# Table of calculated substitution energy, maximum atomic spin moment and change in volume per atom for point defects in crystals that contain selenium

The table below lists the substitution energy, maximum atomic spin moment and change in volume per atom of 6 point defects in crystals that contain selenium, calculated at the PBEsol level with VASP 6.6.1.

```
crystal   crystal structure                      defect  substitution energy (eV)  max. spin moment of an atom (μB)  change in volume (%)
Mg4Se3S                  Pm  As-doped, cell of 32 atoms                      3.32                             0.298                 1.156
Sn2SeO3                R-3m  As-doped, cell of 24 atoms                      2.16                             0.278                 0.793
Al2Se3                   R3  Sb-doped, cell of 40 atoms                      1.86                             0.072                 2.129
Zn4SeS3               P-43m  Ga-doped, cell of 32 atoms                      1.53                             0.232                 1.308
NiSe              NiAs type  Fe-doped, cell of 32 atoms                      0.36                             1.441                −0.107
Cu3AsSe4              I-42m  Mn-doped, cell of 32 atoms                      0.01                             3.426                 0.961
```

The change in volume per atom is largest for Sb-doped Al2Se3 (2.129 %) and smallest for Fe-doped NiSe (−0.107 %). A smaller change in volume per atom is mostly found in crystals whose maximum atomic spin moment is larger. This trend does not hold for every pair, however. Of As-doped Mg4Se3S and As-doped Sn2SeO3, As-doped Mg4Se3S has the larger maximum atomic spin moment (0.298 μB against 0.278 μB), yet its change in volume per atom (1.156 %) is larger than that of As-doped Sn2SeO3 (0.793 %).

The defects are neutral. Their energies refer to the exchange of atoms with the pure elements.